Point defects in crystals that contain oxygen: maximum shift of a host atom and gap between filled and empty levels

For 6 point defects in crystals that contain oxygen we calculated the maximum shift of a host atom and gap between filled and empty levels with PBEsol in SIESTA 5.4.2, and the table collects those values.

| crystal | crystal structure | defect | max. shift of a host atom (Å) | gap between filled and empty levels (eV) |
|---|---|---|---|---|
| LiAlW2O8 | P2 | Al interstitial, cell of 25 atoms | 2.21 | 0.017 |
| MgZn3O4 | Pm-3m | Zn-on-Mg antisite, cell of 32 atoms | 0.01 | 1.237 |
| BaZrO3 | cubic perovskite | Ba vacancy, cell of 39 atoms | 0.13 | 0.000 |
| Zn3CdO4 | P3m1 | O vacancy (site 1 of 4), cell of 31 atoms | 0.32 | 0.672 |
| KH2Br3O | Pc | K vacancy, cell of 27 atoms | 1.18 | 0.000 |
| SnO2 | P4_2/mnm | Sn vacancy, cell of 23 atoms | 0.06 | 0.000 |

Knowing the gap between filled and empty levels of a crystal in this table doesn't really tell you much about its maximum shift of a host atom.